## A table of density and mean nearest-neighbour distance for crystals that contain antimony

We calculated the density and mean nearest-neighbour distance of 17 crystals that contain antimony with rVV10 in Quantum ESPRESSO 7.5, and the results are listed below. Unlike the other columns, the mean atomic mass needs no calculation: it comes straight from the formula.

| crystal | mean atomic mass (u) | density (g/cm³) | mean nearest-neighbour distance (Å) |
|---|---|---|---|
| B3SbN2 (P6_3/mmc) | 30.37 | 3.50 | 1.8171 |
| BSbN2 (P-6m2) | 40.15 | 5.30 | 1.9559 |
| In3GeSbS7 (P3m1) | 63.61 | 4.57 | 2.6491 |
| Sc3GeSbSe7 (P3m1) | 73.50 | 4.81 | 2.7388 |
| LiSbBr4 (R-3m) | 74.72 | 4.48 | 2.8801 |
| TiCoSb (half-Heusler) | 76.19 | 7.29 | 2.5662 |
| ScGe2SbSe5 (P3m1) | 78.54 | 5.19 | 2.7743 |
| Hg3Sb2S2Cl8 (C2/m) | 79.53 | 4.88 | 2.5633 |
| ScSn2SbSe5 (P3m1) | 88.78 | 5.40 | 2.8582 |
| In3GeSbSe7 (P3m1) | 90.97 | 5.72 | 2.7910 |
| GaInSb2 (P3m1) | 107.02 | 5.29 | 2.7551 |
| GeBi3SbSe7 (P3m1) | 114.51 | 6.67 | 2.9074 |
| ScSn2SbTe5 (P3m1) | 115.79 | 5.84 | 3.0508 |
| GeSb2Te4 (R3m) | 118.08 | 5.99 | 3.0323 |
| SiPbSb2 (R3m) | 119.70 | 5.52 | 2.7204 |
| LaSb (rock salt) | 130.34 | 6.08 | 3.2895 |
| GeBiSbTe4 (R3m) | 130.54 | 6.49 | 3.0500 |

As a rule of thumb, the mean atomic mass tends to be higher where the mean nearest-neighbour distance is larger. There are exceptions. Not all crystals follow this pattern. The mean nearest-neighbour distance is larger for LiSbBr4 (2.8801 Å) than for SiPbSb2 (2.7204 Å), whereas the mean atomic mass of LiSbBr4 (74.72 u) is lower than that of SiPbSb2 (119.70 u). Compare ScGe2SbSe5 with SiPbSb2: the mean nearest-neighbour distance is almost equal, 2.7743 Å against 2.7204 Å, while the mean atomic mass is 78.54 u against 119.70 u. Of all the crystals in the table, LaSb has the largest mean nearest-neighbour distance at 3.2895 Å, while B3SbN2 has the smallest mean nearest-neighbour distance at 1.8171 Å.